In the table that follows, 12 crystals that contain tin are listed together with their mean nearest-neighbour distance, formation energy and density. These values were not measured but calculated, with PBE+D3(BJ) in the unnamed code. The mean atomic mass listed in the table followed from the formula alone, not from the calculations.

```
crystal      structure  mean nearest-neighbour distance (Å)  formation energy (eV/atom)  mean atomic mass (u)  density (g/cm³)
MoSnTe4         P2_1/m                                2.824                     −0.0762                   121              7.5
Hf2Sn2Se7S          Cm                                2.662                     −0.8822                    98              6.5
Hf2Sn2Se3S5         Cm                                2.595                     −1.0175                    83              5.8
TiNbSnSe6           Cm                                2.587                     −0.7351                    81              6.0
ZrSnSe2S2           Pm                                2.584                     −0.9219                    72              5.0
TaSnSe2S2           Pm                                2.532                     −0.6689                    87              6.3
TiNbSnS6            Cm                                2.452                     −0.9936                    50              4.2
CdSn3O4           Pmm2                                2.198                     −1.1897                    67              6.4
CdSnO2          P2_1/m                                2.134                     −1.1248                    66              6.4
MgSn2O3           Cmme                                2.113                     −1.6197                    52              4.9
SnO2             I-42d                                1.967                     −1.2998                    50              3.9
ZnSnF6              Pm                                1.950                     −2.2723                    37              4.6
```

The mean nearest-neighbour distance ranged from 1.950 Å for ZnSnF6 to 2.824 Å for MoSnTe4. Crystals with a higher mean atomic mass tended to have a larger mean nearest-neighbour distance as well. An exception was found in TaSnSe2S2 and TiNbSnSe6. Although the mean atomic mass was higher for TaSnSe2S2 (87 u) than for TiNbSnSe6 (81 u), the mean nearest-neighbour distance of TaSnSe2S2 was smaller: 2.532 Å against 2.587 Å.